### Minimum direct gap and effective hole mass, computed for crystals that contain tellurium

For 9 crystals that contain tellurium, this entry gives minimum direct gap and effective hole mass as obtained from TASK calculations in VASP. All structures were first relaxed with PBEsol. Only the formula is needed for the mean atomic mass, which is therefore not a result of the calculations.

| crystal | structure | minimum direct gap (eV) | hole mass (mₑ) | mean atomic mass (u) |
|---|---|---|---|---|
| GaInCdTe4 | I-4 | 1.975 | 0.275 | 115.3 |
| Zn5Te2Se2S | R3m | 1.843 | 0.319 | 77.2 |
| Hf2TeN2 | Immm | 1.653 | 0.689 | 102.5 |
| CaGaInTe4 | I-4 | 1.618 | 0.505 | 105.0 |
| GaInHgTe4 | I-4 | 1.500 | 0.227 | 127.9 |
| Cd5Te2Se2S | R3m | 1.394 | 0.341 | 100.7 |
| LiGaHg2Te4 | I-4 | 1.347 | 0.292 | 123.5 |
| Tl2HgSiTe4 | I-42m | 1.279 | 0.483 | 143.5 |
| GaAgHg2Te4 | I-4 | 0.381 | 0.091 | 136.1 |

The minimum direct gap ranges from 0.381 eV for GaAgHg2Te4 to 1.975 eV for GaInCdTe4. The minimum direct gap and the mean atomic mass mostly move in opposite directions in this table. GaInCdTe4 runs against this tendency: its minimum direct gap of 1.975 eV is larger than that of Cd5Te2Se2S (1.394 eV), yet its mean atomic mass, 115.3 u, is higher than the 100.7 u of Cd5Te2Se2S. Split by whether they contain mercury, the crystals give mean minimum direct gaps of 1.127 eV for the 4 that do and 1.697 eV for the others.